# Calculated elastic constant C44, entropy at 298 K, volume per atom and longitudinal speed of sound of crystals that contain antimony

For 17 crystals that contain antimony we calculated the elastic constant C44, entropy at 298 K, volume per atom and longitudinal speed of sound with PBEsol, using VASP, and collected the results in the table below.

```
crystal             C44 (GPa)  entropy at 298 K (J/(K·mol of atoms))  volume per atom (Å³)  longitudinal speed of sound (km/s)
BaCd2Sb2 (P-3m1)            9                                   48.9                  31.6                                 3.1
AgSbTe2 (R-3m)             30                                   49.3                  26.9                                 3.5
BaLiSb (P6_3/mmc)          28                                   40.2                  30.7                                 3.7
AlIn3Sb4 (I-42m)           29                                   41.8                  33.2                                 3.7
AlGaIn2Sb4 (P-42m)         30                                   40.6                  31.7                                 3.8
LaAgSb2 (P4/nmm)           39                                   44.1                  25.5                                 3.8
In4SbAs3 (I-42m)           33                                   40.8                  29.8                                 3.9
Ga3InSb4 (P-43m)           32                                   40.2                  30.1                                 3.9
GaIn2Sb2P (I-4m2)          34                                   38.8                  29.4                                 4.0
GaAlSb2 (I-42d)            38                                   36.2                  29.0                                 4.4
Al3GaSb4 (P-43m)           37                                   34.6                  29.2                                 4.5
Al4Sb3P (R3m)              27                                   30.4                  27.0                                 5.1
CoSb (NiAs type)          106                                   33.0                  16.2                                 5.2
Al4SbAs3 (I-42m)           47                                   29.4                  24.4                                 5.5
CaSb2O6 (P-31m)            45                                   18.3                  13.4                                 5.8
Al4SbP3 (P-43m)            52                                   24.4                  22.4                                 6.6
B2SbAs (R3m)               91                                   18.3                  15.8                                 6.6
```

Across the table, a larger volume per atom tends to go with a lower elastic constant C44. Ga3InSb4 and Al4Sb3P go against this tendency. Ga3InSb4 has the larger volume per atom of the two (30.1 Å³ against 27.0 Å³), yet its elastic constant C44 (32 GPa) is higher than that of Al4Sb3P (27 GPa). A further exception is GaIn2Sb2P. Its volume per atom is larger than that of AgSbTe2 (29.4 Å³ against 26.9 Å³), but its elastic constant C44 is higher (34 GPa against 30 GPa).